Calculated minimum direct gaps of crystals of two elements

The table lists the minimum direct gaps of 19 crystals of two elements, as calculated at the DD-RSH-CAM level with VASP. The geometries used were obtained from a preceding relaxation with r2SCAN. The mean atomic mass was determined from the formula of each crystal, not from the calculations.

\begin{tabular}{lrrr}
\hline
crystal & structure & minimum direct gap (eV) & mean atomic mass (u) \\
\hline
PbTe & rock salt & 1.04 & 167 \\
InP & P4\_2/mnm & 1.39 & 73 \\
AlSb & wurtzite & 1.57 & 74 \\
HfS2 & P2\_1/c & 2.04 & 81 \\
ZnTe & zinc blende & 2.41 & 96 \\
ZnSe & zinc blende & 2.98 & 72 \\
MgTe & wurtzite & 3.65 & 76 \\
ZnS & wurtzite & 4.15 & 49 \\
AsO2 & C2/c & 4.29 & 36 \\
BP & zinc blende & 4.41 & 21 \\
TiO2 & Pbcn & 4.94 & 27 \\
TiO2 & Pnma & 5.38 & 27 \\
SiC & wurtzite & 5.38 & 20 \\
SiC & zinc blende & 6.00 & 20 \\
La2O3 & P-3m1 & 6.63 & 65 \\
ZrO2 & P4\_2/nmc & 6.72 & 41 \\
Sc2O3 & C2/m & 7.39 & 28 \\
MgO & rock salt & 8.50 & 20 \\
BeO & zinc blende & 11.63 & 13 \\
\hline
\end{tabular}

- The minimum direct gap and the mean atomic mass are found to change in opposite directions in most cases.
- A departure from this tendency is seen for La2O3 and BP. Although the minimum direct gap of La2O3 (6.63 eV) is larger than that of BP (4.41 eV), its mean atomic mass is higher, at 65 u against 21 u.
- An exception is likewise recorded for Sc2O3 relative to SiC (wurtzite). The larger minimum direct gap belongs to Sc2O3, at 7.39 eV against 5.38 eV, yet a mean atomic mass of 28 u is obtained for Sc2O3, which is higher than the 20 u of SiC (wurtzite).
- The 8 crystals that contain oxygen have a mean minimum direct gap of 6.94 eV, while the mean for the others is 3.18 eV.